**Calculated distance to the site's neighbours and density of states near the Fermi level of point defects in crystals that contain scandium**

The 7 point defects in crystals that contain scandium in the table below were treated with r2SCAN+SOC in the unnamed code, and their calculated distance to the site's neighbours and density of states near the Fermi level are listed.

```
crystal   crystal structure                      defect  mean distance to neighbours (Å)  DOS within 0.4 eV of the Fermi level (states/eV per atom)
Sc3InN                Pm-3m   C-doped, cell of 40 atoms                           2.2424                                                       0.43
Sc2C              CdI2 type  Mg-doped, cell of 27 atoms                           2.3354                                                       0.67
Sc7P3                P6_3mc   W-doped, cell of 40 atoms                           2.6186                                                       0.79
ScS               rock salt  Se-doped, cell of 32 atoms                           2.7187                                                       0.54
Sc2AlSi2             P4/mbm  Tl-doped, cell of 30 atoms                           2.7516                                                       0.36
ThSc3As4              Pm-3m                    12.5% Sn                           2.9265                                                       0.26
Sc                      fcc  Hf-doped, cell of 27 atoms                           3.2183                                                       1.72
```

At 3.2183 Å, the distance to the site's neighbours of Hf-doped Sc is the largest in the set. The smallest value, 2.2424 Å, belongs to C-doped Sc3InN. The data show no consistent trend linking the distance to the site's neighbours to the density of states near the Fermi level.